**Results for point defects in crystals that contain copper: maximum atomic spin moment and change in volume per atom**

Below are 11 point defects in crystals that contain copper. For each, the maximum atomic spin moment and change in volume per atom were calculated. The calculations used PBE in VASP 6.6.1.

```
crystal    crystal structure                      defect  max. spin moment of an atom (μB)  change in volume (%)
CuTe2                   Pa-3  Fe-doped, cell of 24 atoms                              0.63                 −1.97
Hf2Cu                 I4/mmm  Mn-doped, cell of 27 atoms                              3.44                 −1.48
MgTiCu2               P4/mmm                      25% Ta                              0.37                  0.18
Cu2PHO5                 Pnnm   N-doped, cell of 36 atoms                              0.65                  0.37
SrCu2O2             I4_1/amd   N-doped, cell of 30 atoms                              0.25                  0.37
Ni5Cu3                I4/mmm                    16.7% Mn                              3.34                  0.80
Al2CoCu               P4/mmm                    12.5% Ru                              0.64                  1.03
Co2NiCu3               P-3m1                    12.5% Pd                              1.70                  2.03
GaCuI4                   I-4  Sn-doped, cell of 30 atoms                              0.13                  2.78
GaInCu2O4              P-3m1  Hg-doped, cell of 32 atoms                              0.09                  4.52
CuAgS                   Pnma                      25% Mn                              3.81                  6.36
```

Here the maximum atomic spin moment does not follow the change in volume per atom in any clear pattern. For CuAgS with 25% Mn, the change in volume per atom is 6.36 %. No other crystal here reaches that. At the other end stands Fe-doped CuTe2, with −1.97 %.